For 14 crystals that contain tin, the Young's modulus, transverse speed of sound, bulk modulus and volume per atom were computed with PET-OMat-S in UPET 0.3.1. The table shows them.

\begin{tabular}{lrrrrr}
\hline
crystal & structure & Young's modulus (GPa) & transverse speed of sound (km/s) & bulk modulus (GPa) & volume per atom (Å³) \\
\hline
GeSnC6 & P-42m & 342.34 & 4.927 & 217.1 & 9.594 \\
Ni3Sn & Cu3Au type & 194.16 & 2.805 & 162.6 & 12.902 \\
MoSn3O8 & Immm & 187.70 & 3.306 & 184.8 & 12.438 \\
ZnSnN2 & P-4m2 & 174.75 & 3.283 & 133.1 & 13.912 \\
Na2WSnO6 & R-3 & 165.16 & 3.241 & 136.7 & 12.196 \\
Ga2Pt9Sn & P-3m1 & 164.68 & 1.850 & 200.1 & 15.793 \\
Si2SnC & Fmm2 & 130.68 & 3.552 & 92.9 & 18.956 \\
Si20Ge2SnPb & P1 & 123.71 & 3.924 & 76.2 & 21.878 \\
Mg2Cu2SnSb & P-4m2 & 84.29 & 2.390 & 66.5 & 20.113 \\
SiGe4Sn3 & P-43m & 75.82 & 2.454 & 50.4 & 27.808 \\
AgPd2Sn2 & P3m1 & 71.44 & 1.679 & 96.4 & 20.142 \\
Co3Ag3Sn2 & Pmm2 & 64.29 & 1.578 & 85.5 & 16.319 \\
Sn4Se3S5 & R3m & 59.40 & 2.267 & 36.1 & 25.594 \\
SnSe & rock salt & 58.14 & 1.952 & 46.4 & 27.773 \\
\hline
\end{tabular}

The bulk modulus is highest for GeSnC6 (217.1 GPa) and lowest for Sn4Se3S5 (36.1 GPa). Crystals with a higher bulk modulus mostly have a smaller volume per atom, though not without exceptions. Compare Ga2Pt9Sn with Na2WSnO6: bulk modulus 200.1 GPa against 136.7 GPa, volume per atom 15.793 Å³ against 12.196 Å³. The bulk modulus of Ga2Pt9Sn is higher, and still its volume per atom is larger.

Whether each of these crystals can actually be made is not something these calculations show. Some are known only on paper.